Results for crystals of space group P6_3mc: elastic constant C11 and Young's modulus

Calculations with SevenNet-l3i5+D3(BJ) in SevenNet 0.13.0 give the elastic constant C11 and Young's modulus for each of the 9 crystals of space group P6_3mc in the table.

```
crystal,C11 (GPa),Young's modulus (GPa)
TiSiC2,271.30,146
HfSiC2,274.64,140
ZnS,117.61,78
Ga2InAs3,90.20,65
ZnHgSe2,68.12,40
GaInS2,79.63,37
CdS,75.85,35
GaInSe2,66.91,32
HgS,71.44,32
```

On the whole, the Young's modulus and the elastic constant C11 rise together: where the Young's modulus is higher, the elastic constant C11 is mostly higher too. Not every pair follows the tendency. ZnHgSe2 has the higher Young's modulus (40 GPa, compared with 35 GPa for CdS), yet its elastic constant C11 is lower (68.12 GPa, compared with 75.85 GPa). Going down the group in the series ZnS 78 GPa, CdS 35 GPa, HgS 32 GPa, the Young's modulus falls without interruption. If we take only the 4 crystals that contain sulfur, the mean Young's modulus is 46 GPa. The crystals outside this group give a mean of 85 GPa.